**Calculated shear modulus and minimum optical phonon frequency of crystals that contain aluminium**

The shear modulus and minimum optical phonon frequency shown here for 10 crystals that contain aluminium come from PET-OMat-S calculations run in UPET.

```
crystal,shear modulus (GPa),min. optical phonon at Γ (cm⁻¹)
Al2In4Sb3As3 (P3m1),24,25
La6AlSb (P4/mmm),22,38
LaAl2Co (Cmmm),24,55
Li3Al2Pd3 (Pmm2),29,83
TiAlCoMo (F-43m),35,108
AlCuPt (Imm2),56,120
AlGaPN (Pmm2),66,151
Al3PN2 (I-4m2),74,197
TiAl2 (Cmmm),73,213
VMnAl2B2 (Amm2),133,218
```

On the whole, a higher minimum optical phonon frequency goes along with a higher shear modulus in this table. La6AlSb and Al2In4Sb3As3 go against the trend. With 38 cm⁻¹ against 25 cm⁻¹, La6AlSb has the higher minimum optical phonon frequency, yet its shear modulus of 22 GPa is lower than the 24 GPa of Al2In4Sb3As3. At 133 GPa, the shear modulus of VMnAl2B2 is the highest shear modulus here. The lowest shear modulus is that of La6AlSb, at 22 GPa. Some of these crystals exist only on paper, and calculations of this kind can't say whether all of them can be made.